For 18 crystals of space group P3m1 that contain nitrogen, the longitudinal speed of sound and mean nearest-neighbour distance were calculated with SevenNet-l3i5, using SevenNet 0.13.0, and are listed below.

| crystal | longitudinal speed of sound (km/s) | mean nearest-neighbour distance (Å) |
|---|---|---|
| In3AsPN | 4.23 | 2.41 |
| YScInN3 | 6.98 | 2.35 |
| Y2Sc3GaN6 | 7.74 | 2.29 |
| HfNbCN | 6.71 | 2.26 |
| Nb5MoC3N3 | 7.23 | 2.20 |
| ZrMo3CN3 | 7.72 | 2.19 |
| Hf3CrMo2N6 | 5.83 | 2.19 |
| Ta3VCN3 | 6.38 | 2.18 |
| ZrHfCrN3 | 5.43 | 2.17 |
| Al3AsPN | 6.16 | 2.16 |
| HfTi4NbN6 | 7.65 | 2.15 |
| HfMoN | 5.68 | 2.15 |
| NbMoN | 5.85 | 2.13 |
| CdSnN2 | 4.89 | 2.12 |
| MgSnN2 | 5.98 | 2.07 |
| TiV4CN4 | 9.49 | 2.05 |
| TiCr4CN4 | 9.22 | 2.02 |
| ScGaN2 | 6.96 | 2.00 |

In this set, the mean nearest-neighbour distance does not follow the longitudinal speed of sound in any clear way. Of all entries, TiV4CN4 has the highest longitudinal speed of sound (9.49 km/s) and In3AsPN the lowest longitudinal speed of sound (4.23 km/s).